Films with (110) faces and their density of states near the Fermi level and work function

So far, 10 films with (110) faces have been calculated with vdW-DF-cx in SIESTA, and their density of states near the Fermi level and work function are listed in the table.

| crystal | crystal structure | film | DOS within 0.2 eV of the Fermi level (states/eV per atom) | work function (eV) |
|---|---|---|---|---|
| GaBi(110) | zinc blende | 6.7 Å | 0.13 | 4.078 |
| YBi(110) | rock salt | 13.2 Å | 0.27 | 3.617 |
| HfRu(110) | CsCl type | 13.6 Å | 0.53 | 4.035 |
| MnNi(110) | CsCl type | 8.3 Å | 0.62 | 4.390 |
| MnFePt2(110) | – | 8 Å, Mn at the surface | 0.85 | 4.644 |
| FeNiPt2(110) | – | 8 Å, Ni at the surface | 0.86 | 5.014 |
| FePt(110) | – | 8 Å, Fe at the surface | 1.12 | 4.892 |
| FeCoPt2(110) | – | 8 Å, Co at the surface | 1.16 | 4.936 |
| Co3Ni(110) | P4/mmm | 6.9 Å | 1.26 | 4.407 |
| PtRu(110) | P4/mmm | 11.4 Å | 1.44 | 5.176 |

Among these crystals, PtRu(110) has the largest work function (5.176 eV) and YBi(110) the smallest (3.617 eV). Crystals with a larger work function mostly have a higher density of states near the Fermi level as well, though not in every case. Against this trend, FeNiPt2(110) has a larger work function than Co3Ni(110) (5.014 eV and 4.407 eV), but its density of states near the Fermi level of 0.86 states/eV per atom is lower than the 1.26 states/eV per atom of Co3Ni(110).